For 7 crystals that contain indium I calculated the band gaps with PW91, using FLEUR, and collected the results below. These runs start from structures that PBEsol had already relaxed. Mean atomic mass is listed for reference. It follows from the formula.

| crystal | structure | mean atomic mass (u) | band gap (eV) |
|---|---|---|---|
| AlInCu2O4 | P-3m1 | 42 | 0.739 |
| In4As3P | Pmm2 | 89 | 0.000 |
| InN | zinc blende | 64 | 0.000 |
| InCo2Ni | Cmmm | 73 | 0.000 |
| GaInN2 | P3m1 | 53 | 0.360 |
| NaInS2 | R-3m | 50 | 1.870 |
| Sc3GaIn2N6 | P3m1 | 43 | 1.003 |

As a rule, though with exceptions, the mean atomic mass is lower where the band gap is larger. NaInS2 and AlInCu2O4 go against this. NaInS2 has the larger band gap of the two (1.870 eV against 0.739 eV), yet its mean atomic mass is higher: 50 u against 42 u.